Table of ionisation energy and minimum direct gap, calculated with AM05 in SIESTA 5.4.2, covering 14 films that contain zinc. Structures were relaxed beforehand with PBEsol.

| crystal | crystal structure | film | ionisation energy (eV) | minimum direct gap (eV) |
|---|---|---|---|---|
| Sr2Zn2BiAsF2(100) | – | 8 Å, Bi at the surface | 2.5 | 0.245 |
| Sr2Zn2SbAsF2(100) | – | 8 Å, Sb at the surface | 3.0 | 0.732 |
| ScZn2Te3H(11-20) | P-6m2 | 7.8 Å | 5.1 | 0.783 |
| InGaZnO4(11-20) | R3m | 5.0 Å | 5.7 | 1.290 |
| SrZnAsF(100) | – | 8 Å, As at the surface | 3.3 | 1.394 |
| Sr2Zn2AsPF2(100) | – | 8 Å, P at the surface | 3.2 | 1.463 |
| SrZn2Sb2(11-20) | P-3m1 | 4.5 Å | 4.1 | 1.817 |
| Zn2GeSn2O8(100) | C2/m | 15.6 Å | 7.1 | 1.960 |
| Zn2CdSeS2(100) | Imm2 | 7.9 Å | 5.9 | 2.192 |
| Zn5Te2Se2S(11-20) | R3m | 6.1 Å | 5.4 | 2.192 |
| ZnSiN2(100) | Pna2_1 | 10.5 Å | 5.5 | 2.193 |
| ZnCdSe2(11-20) | R3m | 4.1 Å | 5.8 | 2.495 |
| ZnHgS2(11-20) | P3m1 | 3.9 Å | 6.1 | 2.669 |
| MgZn2S3(100) | I-4m2 | 7.7 Å | 6.2 | 3.019 |

On the whole, crystals with a larger minimum direct gap also have a higher ionisation energy, though not without exception. ZnCdSe2(11-20) goes against this: its minimum direct gap is larger than that of Zn2GeSn2O8(100) (2.495 eV against 1.960 eV), yet its ionisation energy of 5.8 eV is lower than the 7.1 eV of Zn2GeSn2O8(100). A further case: minimum direct gap is 1.463 eV for Sr2Zn2AsPF2(100) and 0.783 eV for ScZn2Te3H(11-20), so Sr2Zn2AsPF2(100) has the larger minimum direct gap. Even so, the ionisation energy of Sr2Zn2AsPF2(100) (3.2 eV) is lower than that of ScZn2Te3H(11-20) (5.1 eV). The 4 crystals that contain arsenic have a mean minimum direct gap of 0.959 eV, the others one of 2.061 eV. Range of minimum direct gap: from 0.245 eV for Sr2Zn2BiAsF2(100) up to 3.019 eV for MgZn2S3(100).